# Point defects in crystals that contain silicon: substitution energy, maximum gap near the Fermi level and distance to the site's neighbours

In this section I turn to 12 point defects in crystals that contain silicon. Their substitution energy, maximum gap near the Fermi level and distance to the site's neighbours, as listed below, come from calculations with PBEsol that I carried out in VASP.

```
crystal	crystal structure	defect	substitution energy (eV)	max. gap near the Fermi level (eV)	mean distance to neighbours (Å)
Li2SiO3	Cmc2_1	Ge-doped, cell of 36 atoms	3.454	4.669	1.766
ZrHfSi2O8	I-4m2	Ga-doped, cell of 36 atoms	5.995	4.658	1.794
Si3Ge3N8	P3	Ga-doped, cell of 28 atoms	1.245	3.481	1.890
ZrSiO4	I4_1/amd	Se-doped, cell of 48 atoms	6.726	3.167	2.104
SnSiO4	Cmmm	Ga-doped, +2% biaxial strain in the (001) plane, cell of 24 atoms	0.682	2.131	2.005
SiC	wurtzite	B-doped, cell of 36 atoms	2.223	1.798	1.940
ZnCdSiGeO6	R3	Cu-doped, cell of 40 atoms	1.804	1.738	2.208
Zn2SiGeP4	I-4	Sn-doped, cell of 32 atoms	0.746	1.071	2.475
SiPbC2	P-4m2	In-doped, cell of 32 atoms	-0.589	0.971	2.204
Ge2SiN4	Imma	Bi-doped, cell of 28 atoms	5.713	0.766	2.208
Si6Ge5Sn	P3m1	P-doped, cell of 36 atoms	-0.104	0.364	2.477
Si7Sn	I-42m	Ga-doped, cell of 32 atoms	0.164	0.279	2.407
```

- Looking down the table, I see that the crystals with a larger maximum gap near the Fermi level mostly show a smaller distance to the site's neighbours.
- Consider Se-doped ZrSiO4 and B-doped SiC. The maximum gap near the Fermi level is 3.167 eV for Se-doped ZrSiO4 and 1.798 eV for B-doped SiC, so Se-doped ZrSiO4 has the larger maximum gap near the Fermi level. Its distance to the site's neighbours, however, is larger: 2.104 Å, as against 1.940 Å.
- Sn-doped Zn2SiGeP4 and Bi-doped Ge2SiN4 also run against the tendency: the maximum gap near the Fermi level is 1.071 eV for Sn-doped Zn2SiGeP4 and 0.766 eV for Bi-doped Ge2SiN4, yet the distance to the site's neighbours is 2.475 Å for Sn-doped Zn2SiGeP4 and 2.208 Å for Bi-doped Ge2SiN4, so the distance to the site's neighbours of Sn-doped Zn2SiGeP4 is larger.
- No crystal in the table exceeds P-doped Si6Ge5Sn in distance to the site's neighbours (2.477 Å), and none falls below Ge-doped Li2SiO3 (1.766 Å).
- The 5 crystals that contain oxygen have a mean distance to the site's neighbours of 1.975 Å, the others one of 2.229 Å.

Each defect is taken as neutral, and atoms are exchanged with the pure elements when computing its energy.